Crystals of four elements: calculated volume per atom, band gap and maximum zone-centre phonon frequency without LO shift

Using Quantum ESPRESSO with PBEsol, we obtained the volume per atom, band gap and maximum zone-centre phonon frequency without LO shift of 9 crystals of four elements, listed below. Mean atomic masses are taken from the chemical formulas rather than from the calculations.

| crystal | structure | volume per atom (Å³) | band gap (eV) | mean atomic mass (u) | max. phonon at Γ, no LO shift (cm⁻¹) |
|---|---|---|---|---|---|
| CaZnSbF | P4/nmm | 19.3 | 0.28 | 62 | 267.1 |
| ScGaHgO4 | R3m | 12.5 | 0.94 | 54 | 635.9 |
| Ti2SiSnO8 | Pmmm | 10.3 | 1.33 | 31 | 859.7 |
| Na2CaOF2 | P4/mmm | 16.4 | 2.21 | 23 | 390.2 |
| MgAlGaO4 | R3m | 10.3 | 2.96 | 26 | 715.7 |
| Cs2NaSbCl6 | Fm-3m | 30.8 | 2.97 | 62 | 275.1 |
| CsCaI2Br | Pmmm | 40.7 | 3.56 | 101 | 227.6 |
| CaH12Br2O6 | P321 | 10.4 | 4.15 | 15 | 3584.4 |
| K3NaS2O8 | P-3m1 | 14.4 | 5.55 | 24 | 1187.2 |

The maximum zone-centre phonon frequency without LO shift and the mean atomic mass broadly move in opposite directions: where the maximum zone-centre phonon frequency without LO shift is higher, the mean atomic mass is mostly lower. Compare Ti2SiSnO8 and Na2CaOF2: the maximum zone-centre phonon frequency without LO shift is higher for Ti2SiSnO8 (859.7 cm⁻¹ against 390.2 cm⁻¹), while the mean atomic mass of Ti2SiSnO8 is higher (31 u against 23 u). Among these crystals, CaH12Br2O6 has the highest maximum zone-centre phonon frequency without LO shift (3584.4 cm⁻¹) and CsCaI2Br the lowest (227.6 cm⁻¹). The 6 crystals that contain oxygen have a mean maximum zone-centre phonon frequency without LO shift of 1228.9 cm⁻¹, compared with 256.6 cm⁻¹ for the rest. With PBEsol, calculated band gaps tend to come out smaller than measured values.